Comparison of crystals that contain oxygen by calculated formation energy, density and volume per atom

Calculations with PBEsol in VASP were carried out for 13 crystals that contain oxygen. The resulting formation energy, density and volume per atom are summarized in the table. The column of mean atomic masses is given by the formula of each crystal rather than by the calculations.

```json
[
  {"crystal": "Mg3Zn2CdO6", "structure": "P31m", "mean atomic mass (u)": 34.3, "formation energy (eV/atom)": -2.02, "density (g/cm³)": 4.6, "volume per atom (Å³)": 12.520},
  {"crystal": "Sn6O", "structure": "P-31m", "mean atomic mass (u)": 104.0, "formation energy (eV/atom)": -0.18, "density (g/cm³)": 7.4, "volume per atom (Å³)": 23.499},
  {"crystal": "BaNb2PbO6", "structure": "P4/mmm", "mean atomic mass (u)": 62.6, "formation energy (eV/atom)": -2.54, "density (g/cm³)": 7.8, "volume per atom (Å³)": 13.378},
  {"crystal": "Zn2GePbO6", "structure": "R3", "mean atomic mass (u)": 50.7, "formation energy (eV/atom)": -1.37, "density (g/cm³)": 7.7, "volume per atom (Å³)": 10.974},
  {"crystal": "Ba2ZrHfO6", "structure": "I4/m", "mean atomic mass (u)": 64.0, "formation energy (eV/atom)": -3.44, "density (g/cm³)": 7.3, "volume per atom (Å³)": 14.529},
  {"crystal": "BaSrTa2O6", "structure": "Amm2", "mean atomic mass (u)": 68.3, "formation energy (eV/atom)": -2.82, "density (g/cm³)": 8.5, "volume per atom (Å³)": 13.281},
  {"crystal": "Co2CuPtO4", "structure": "P2/m", "mean atomic mass (u)": 55.1, "formation energy (eV/atom)": -0.93, "density (g/cm³)": 9.3, "volume per atom (Å³)": 9.866},
  {"crystal": "AlGa3O6", "structure": "Cm", "mean atomic mass (u)": 33.2, "formation energy (eV/atom)": -2.26, "density (g/cm³)": 5.3, "volume per atom (Å³)": 10.342},
  {"crystal": "WMoO6", "structure": "P-1", "mean atomic mass (u)": 47.0, "formation energy (eV/atom)": -2.11, "density (g/cm³)": 5.8, "volume per atom (Å³)": 13.474},
  {"crystal": "Ba2SrTi3O9", "structure": "Cmmm", "mean atomic mass (u)": 43.3, "formation energy (eV/atom)": -3.27, "density (g/cm³)": 5.8, "volume per atom (Å³)": 12.298},
  {"crystal": "Zr3SnO8", "structure": "Pm-3m", "mean atomic mass (u)": 43.4, "formation energy (eV/atom)": -3.00, "density (g/cm³)": 6.6, "volume per atom (Å³)": 10.910},
  {"crystal": "BeCd3O4", "structure": "P3m1", "mean atomic mass (u)": 51.3, "formation energy (eV/atom)": -1.24, "density (g/cm³)": 6.2, "volume per atom (Å³)": 13.725},
  {"crystal": "ZrTi2GeO8", "structure": "Cmm2", "mean atomic mass (u)": 32.3, "formation energy (eV/atom)": -2.85, "density (g/cm³)": 5.0, "volume per atom (Å³)": 10.727}
]
```

A broad positive relation between density and mean atomic mass is seen: the crystals with a higher density mostly show a higher mean atomic mass. An exception to this tendency is provided by Co2CuPtO4 and Sn6O: Co2CuPtO4 has the higher density of the two (9.3 g/cm³ against 7.4 g/cm³), yet its mean atomic mass (55.1 u) is lower than that of Sn6O (104.0 u).

Despite heavier atoms, Sn6O is the less dense of the two. The reason is the volume per atom, which is 23.499 Å³ for Sn6O and only 9.866 Å³ for Co2CuPtO4. Despite almost equal densities, 7.4 g/cm³ for Sn6O and 7.3 g/cm³ for Ba2ZrHfO6, the two differ markedly in mean atomic mass: 104.0 u against 64.0 u. The density is highest for Co2CuPtO4 (9.3 g/cm³) and lowest for Mg3Zn2CdO6 (4.6 g/cm³).